Here we look at 8 films that contain tellurium. For each one the table gives ionisation energy, minimum direct gap and electron affinity, calculated with PBE using Quantum ESPRESSO.

```
crystal	crystal structure	film	ionisation energy (eV)	minimum direct gap (eV)	electron affinity (eV)
TeO3(11-20)	R-3c	7.6 Å	8.6	0.4	8.141
Cd5Te3S2(110)	–	12 Å, S at the surface	5.4	0.8	4.614
YTeF(100)	P4/nmm	12.2 Å	4.6	0.9	3.661
Pb3TeSeS(010)	Imm2	6.3 Å	4.5	1.3	3.196
Zn5TeSeS3(100)	Imm2	6.0 Å	5.1	1.4	3.780
ZnCd2Te3(100)	I-4m2	6.8 Å	5.2	1.5	3.736
ZnCd3Te2Se2(010)	Cm	6.6 Å	5.4	1.5	3.960
Cd3TeS2(11-20)	P-3m1	4.0 Å	5.7	2.1	3.718
```

- Of all the crystals here, TeO3(11-20) has the highest ionisation energy, with 8.6 eV. The lowest ionisation energy is found for Pb3TeSeS(010), with 4.5 eV.
- Sorting the rows by electron affinity reveals a pattern. Crystals whose electron affinity is larger tend to have an ionisation energy that is higher, though not in every case.
- The tendency does not hold everywhere. Take Zn5TeSeS3(100) and Cd3TeS2(11-20). The electron affinity of Zn5TeSeS3(100) is 3.780 eV and that of Cd3TeS2(11-20) is 3.718 eV, so Zn5TeSeS3(100) has the larger electron affinity. Even so, the ionisation energy of Zn5TeSeS3(100) is lower than that of Cd3TeS2(11-20), 5.1 eV compared with 5.7 eV.